The table below lists the density of states near the Fermi level and substitution energy of 7 point defects in crystals that contain molybdenum, all calculated with PBEsol in the unnamed code.

\begin{tabular}{lrrrr}
\hline
crystal & crystal structure & defect & DOS within 0.4 eV of the Fermi level (states/eV per atom) & substitution energy (eV) \\
\hline
WMoSi2Ge2 & Amm2 & Mn-doped, cell of 36 atoms & 0.2 & 0.5 \\
MoB2 & R-3m & W-doped, cell of 24 atoms & 0.3 & 0.3 \\
MoP & WC type & Nb-doped, cell of 36 atoms & 0.4 & -0.6 \\
MoN & P6\_3mc & Cr-doped, cell of 32 atoms & 0.4 & 0.1 \\
VMoN2 & P-6m2 & Sb-doped, cell of 36 atoms & 0.5 & 6.9 \\
Mo3B2 & P4/mbm & Nb-doped, cell of 30 atoms & 0.5 & -0.2 \\
Mo & bcc & Rh-doped, cell of 32 atoms & 0.7 & 0.5 \\
\hline
\end{tabular}

In this table, substitution energy and density of states near the Fermi level show no clear relation to each other. Only neutral defects are considered, and the energies count atoms as exchanged with the pure elements.